The table below lists the calculated ionisation energy and minimum direct gap of 15 films with (111) faces. All values were obtained with r2SCAN in VASP. These calculations start from structures that had previously been relaxed with PBE.

| crystal | crystal structure | film | ionisation energy (eV) | minimum direct gap (eV) |
|---|---|---|---|---|
| Mg2Pb(111) | antifluorite | 12.0 Å | 3.39 | 0.326 |
| YB6(111) | Pm-3m | 4.7 Å | 4.58 | 0.221 |
| Si3H(111) | – | 10 Å, H-capped, H at the surface | 4.99 | 2.086 |
| Si(111) | diamond | 6.3 Å, H-capped | 5.10 | 2.295 |
| Si3Cl(111) | – | 10 Å, H-capped, Cl at the surface | 5.97 | 1.814 |
| Cs2SnI6(111) | Fm-3m | 7.0 Å | 6.06 | 0.947 |
| Cs2TeCl6(111) | Fm-3m | 18.7 Å | 6.31 | 3.093 |
| Rb2TeCl6(111) | Fm-3m | 6.1 Å | 6.40 | 3.240 |
| Sr3H4Cl2(111) | – | 10 Å, Cl at the surface | 6.74 | 3.747 |
| Si3F(111) | – | 10 Å, H-capped, F at the surface | 6.96 | 1.609 |
| Sr3H4Br2(111) | – | 10 Å, Br at the surface | 7.02 | 3.682 |
| K2PdCl6(111) | Fm-3m | 17.2 Å | 7.19 | 1.475 |
| SrF2(111) | – | 10 Å, F at the surface | 8.07 | 7.185 |
| Ca2ClF3(111) | – | 13 Å, Cl at the surface | 8.98 | 6.008 |
| Sr3Cl2F4(111) | – | 10 Å, Cl at the surface | 8.99 | 5.856 |

The minimum direct gap ranges from 0.221 eV for YB6(111) to 7.185 eV for SrF2(111). There is a general tendency for the ionisation energy to be higher in crystals whose minimum direct gap is larger. An exception is found in Cs2TeCl6(111) and K2PdCl6(111). The minimum direct gap is 3.093 eV for Cs2TeCl6(111) and 1.475 eV for K2PdCl6(111), so Cs2TeCl6(111) has the larger minimum direct gap, while its ionisation energy, 6.31 eV, is lower than that of K2PdCl6(111), 7.19 eV. The mean minimum direct gap is 2.084 eV for the crystals outside the group of 4 that contain fluorine, and 5.165 eV within that group.